**Crystals of two elements: formation energy and density of states near the Fermi level**

This entry lists 10 crystals of two elements together with their formation energy and density of states near the Fermi level, which I obtained from rMS-RPBEl calculations in VASP.

| crystal | structure | formation energy (eV/atom) | DOS within 0.2 eV of the Fermi level (states/eV per atom) |
|---|---|---|---|
| YSb | CsCl type | -0.87 | 0.8 |
| CuAg3 | Cu3Au type | 0.07 | 0.3 |
| TaRh | P4/mmm | -0.51 | 0.7 |
| GeSn3 | I-42d | 0.07 | 0.5 |
| Pt3Mo | I4/mmm | -0.32 | 0.7 |
| Ti2N | P-31m | -1.19 | 0.8 |
| Sn3Sb | I-42d | 0.01 | 0.5 |
| InSn3 | I-42d | 0.01 | 0.4 |
| TaAu | P4/mmm | -0.12 | 0.6 |
| Ta2Co | I4/mcm | -0.24 | 0.8 |

The 3 crystals that contain tin have a mean density of states near the Fermi level of 0.5 states/eV per atom, the others one of 0.7 states/eV per atom. I see the formation energy and the density of states near the Fermi level moving in opposite directions in most cases: a crystal with a higher formation energy usually has a lower density of states near the Fermi level. An exception I find is Ta2Co, whose formation energy (-0.24 eV/atom) is higher than that of TaRh (-0.51 eV/atom) while its density of states near the Fermi level (0.8 states/eV per atom) is higher than that of TaRh (0.7 states/eV per atom).